Calculations with PBEsol in VASP were made for 14 crystals of space group Pmm2 that contain nitrogen, and the volume per atom and density obtained from them are listed below. The mean atomic mass was derived from the formula of each crystal rather than from the calculations.

\begin{tabular}{lrrr}
\hline
crystal & mean atomic mass (u) & volume per atom (Å³) & density (g/cm³) \\
\hline
AlGa3Sb3N & 76.93 & 22.9 & 5.58 \\
AlGa3As3N & 59.37 & 19.1 & 5.17 \\
AlGa3SbN3 & 49.99 & 15.3 & 5.43 \\
YSc3In2N6 & 44.79 & 12.2 & 6.10 \\
Zr2TaNbN4 & 64.04 & 11.1 & 9.61 \\
Hf2TaNbN4 & 85.86 & 10.9 & 13.14 \\
TaNb5N6 & 60.79 & 10.6 & 9.48 \\
YAl2GaN4 & 33.58 & 10.3 & 5.40 \\
GaAl3N4 & 25.84 & 10.1 & 4.24 \\
WMoN2 & 76.95 & 10.0 & 12.75 \\
Ti2TaNbN4 & 53.20 & 9.9 & 8.93 \\
HfTi2VN4 & 47.65 & 9.6 & 8.22 \\
TaVN2 & 64.98 & 9.6 & 11.25 \\
Ti3V2MoN6 & 35.46 & 9.1 & 6.45 \\
\hline
\end{tabular}

- Where the density was higher, the mean atomic mass was mostly higher too.
- One exception was Ti3V2MoN6: its density was higher than that of AlGa3As3N (6.45 g/cm³ against 5.17 g/cm³), yet its mean atomic mass, 35.46 u, was lower than the 59.37 u of AlGa3As3N.
- Density is the mean atomic mass divided by the volume per atom. For AlGa3As3N the atoms were the heavier, but the volume per atom was 19.1 Å³ against 9.1 Å³ for Ti3V2MoN6, and this larger volume made AlGa3As3N the less dense of the two.
- Averaged over the 5 crystals that contain gallium, the density came to 5.16 g/cm³, against 9.55 g/cm³ for the remaining crystals.
- The density increased step by step along the series Ti2TaNbN4 8.93 g/cm³, Zr2TaNbN4 9.61 g/cm³, Hf2TaNbN4 13.14 g/cm³, in which one element moved down its group and nothing else changed.